### Maximum atomic spin moment, mean nearest-neighbour distance and density computed for a set of crystals of two elements

Computed values of the maximum atomic spin moment, mean nearest-neighbour distance and density are given for 13 crystals of two elements. We used PBEsol+U within VASP 6.6.1.

| crystal | max. spin moment of an atom (μB) | mean nearest-neighbour distance (Å) | density (g/cm³) |
|---|---|---|---|
| SrEu (Cmmm) | 6.8 | 3.958 | 4.2 |
| ThGd (CsCl type) | 7.0 | 3.425 | 10.5 |
| GdCd (CsCl type) | 7.1 | 3.220 | 8.7 |
| LiGd (CsCl type) | 7.2 | 3.199 | 5.4 |
| GdAg (CsCl type) | 7.0 | 3.127 | 9.4 |
| GdCu (CsCl type) | 7.0 | 2.996 | 8.9 |
| MnTe (R-3m) | 4.5 | 2.914 | 6.1 |
| MnS (R-3m) | 4.5 | 2.590 | 4.2 |
| MnAl (CsCl type) | 1.8 | 2.524 | 5.5 |
| AmO2 (fluorite) | 5.7 | 2.337 | 11.6 |
| MnO (R-3m) | 4.6 | 2.216 | 5.4 |
| CoO (R-3m) | 2.6 | 2.076 | 7.0 |
| NiO (rock salt) | 1.8 | 2.060 | 7.1 |

- Consider LiGd and MnAl. Their densities are close (5.4 g/cm³ and 5.5 g/cm³). Their maximum atomic spin moments are clearly different (7.2 μB and 1.8 μB).
- No systematic dependence of the maximum atomic spin moment on the density appears in these data.
- The 4 crystals that contain manganese have a mean density of 5.3 g/cm³. The remaining crystals average 8.1 g/cm³.